# Young's modulus, bulk modulus and elastic constant C44 of crystals of three elements

The table below gives the calculated Young's modulus, bulk modulus and elastic constant C44 of 12 crystals of three elements, obtained with PET-MAD-S 1.6 in UPET 0.3.1.

```
crystal,structure,Young's modulus (GPa),bulk modulus (GPa),C44 (GPa)
TiNb5N6,R32,448,236.77,180.62
Ti4C3N,Pm-3m,441,255.11,167.09
Zr3CN,R-3,259,166.57,105.21
ScInO3,P6_3/mmc,168,167.24,66.42
Nb6AlPb,Pm-3,161,135.40,57.30
GeSn4C3,P-43m,133,100.40,66.62
Sr2AsH,P4/mmm,68,38.12,18.86
ZnPbSe2,R-3m,56,62.36,26.14
In2BiAs,P-4m2,48,54.09,15.37
Li4AgCl5,I4/mmm,44,37.46,17.01
Cd2AsI,R-3m,40,43.92,11.71
NaAuSe,P6_3/mmc,33,40.95,7.30
```

On the whole, the Young's modulus is higher where the bulk modulus is higher. Compare In2BiAs and Sr2AsH: 54.09 GPa against 38.12 GPa for the bulk modulus, but 48 GPa against 68 GPa for the Young's modulus, so the Young's modulus of In2BiAs is lower despite its higher bulk modulus. A second case of this kind involves NaAuSe and Li4AgCl5: with a bulk modulus of 40.95 GPa against 37.46 GPa, NaAuSe has the higher bulk modulus of the two, but a Young's modulus of 33 GPa, which is lower than the 44 GPa found for Li4AgCl5.